Crystals that contain sulfur: maximum atomic spin moment, band gap on the k-point mesh and volume per atom

Calculations with PBE+U in VASP 6.6.1 supply the maximum atomic spin moment, band gap on the k-point mesh and volume per atom of 9 crystals that contain sulfur, which the following table sets side by side. Zero stands for any gap under 0.1 eV.

```
crystal     structure  max. spin moment of an atom (μB)  gap on the k-point mesh (eV)  volume per atom (Å³)
EuPt2SeS2    P4_12_12                               6.8                           0.7                 27.07
Eu3Hf2S7         Cccm                               6.7                           0.4                 25.22
Ba4Ni6SO16       Fmm2                               2.0                           1.7                 17.38
EuHgSnS4         Pnn2                               6.7                           1.2                 26.75
EuGeS3            P-1                               6.7                           1.5                 26.53
K2VS2O7      P2_12_12                               2.7                           2.1                 16.51
GdTl9S6          I4/m                               6.9                           1.0                 29.85
Gd3CuSnS7        P6_3                               6.9                           1.6                 22.12
RbNiSO4          P2_1                               1.0                           2.3                 16.93
```

The band gap on the k-point mesh ranges from 0.4 eV for Eu3Hf2S7 up to 2.3 eV for RbNiSO4. Where the volume per atom is larger, the band gap on the k-point mesh tends to be smaller.

The trend does not hold for EuHgSnS4 and Eu3Hf2S7. The volume per atom of EuHgSnS4 (26.75 Å³) exceeds that of Eu3Hf2S7 (25.22 Å³), while the band gap on the k-point mesh of EuHgSnS4 (1.2 eV) is larger than the 0.4 eV of Eu3Hf2S7. Split the table in two: 3 crystals contain oxygen and average a band gap on the k-point mesh of 2.0 eV, and the remaining ones average 1.1 eV.